A comparison of band gaps among crystals that contain oxygen

Here we give the band gaps for 17 crystals that contain oxygen. These are calculated values, obtained with vdW-DF in SIESTA 5.4.2. Before these calculations, all structures were relaxed with a different method, PBE. Mean atomic masses were not computed in this study but derived from the formulas.

```
crystal	structure	mean atomic mass (u)	band gap (eV)
Hf3GeO8	P-43m	61	4.37
K2TaNbO6	Fm-3m	45	1.77
WO3	P4/ncc	58	0.71
RbLaSn2O6	P4/mmm	56	0.86
AlBiO3	R3m	57	2.62
CuAgGeO3	Pmm2	49	0.00
ZrNb2Pb3O9	Pmm2	70	0.00
NaAgGeO3	Pmm2	42	0.59
ZrHfO4	Pc	56	3.79
BiVO4	I4_1/amd	54	2.73
SrRuO3	I4/mcm	47	0.00
TiO2	rutile	27	1.81
KLaSn2O6	P4/mmm	51	1.01
La2AlRuO6	P4/mmm	50	0.00
Na2NbSbO6	R3	36	2.70
HfCu2GeO4	P-3m1	55	0.00
NbVO4	P2_1/c	35	0.00
```

No clear relation between mean atomic mass and band gap shows up in this table. Compare BiVO4 (mean atomic mass 54 u, band gap 2.73 eV) with HfCu2GeO4 (mean atomic mass 55 u, band gap 0.00 eV). The mean atomic mass nearly agrees, while the band gap does not.